The following table gives the mean nearest-neighbour distance, surface energy and density of states near the Fermi level for 8 films with (100) faces. These values come from PBEsol calculations carried out in GPAW.

| crystal | crystal structure | film | mean nearest-neighbour distance (Å) | surface energy (J/m²) | DOS within 0.2 eV of the Fermi level (states/eV per atom) |
|---|---|---|---|---|---|
| ZrAg(100) | P4/nmm | 8.6 Å | 2.8584 | 1.85 | 0.918 |
| MoAs2(100) | C2/m | 7.9 Å | 2.5491 | 1.38 | 0.653 |
| CeRu2Si2(100) | I4/mmm | 8.3 Å | 2.4993 | 2.28 | 1.437 |
| ZnAl4Ni(100) | I422 | 9.1 Å | 2.4263 | 1.28 | 0.420 |
| MoP2(100) | C2/m | 11.1 Å | 2.3958 | 1.73 | 0.371 |
| CoPdGe(100) | P4/nmm | 8.9 Å | 2.3902 | 1.84 | 0.971 |
| Cu2GeSe3(100) | Imm2 | 7.9 Å | 2.3528 | 0.36 | 0.169 |
| GeC3(100) | Imm2 | 4.2 Å | 1.5636 | 1.11 | 0.203 |

Of the crystals in the table, CeRu2Si2(100) has the highest density of states near the Fermi level (1.437 states/eV per atom) and Cu2GeSe3(100) the lowest density of states near the Fermi level (0.169 states/eV per atom). A higher surface energy is, in most cases, accompanied by a higher density of states near the Fermi level. ZrAg(100) departs from this trend. Its surface energy is higher than that of CoPdGe(100) (1.85 J/m² against 1.84 J/m²), yet its density of states near the Fermi level is lower (0.918 states/eV per atom against 0.971 states/eV per atom).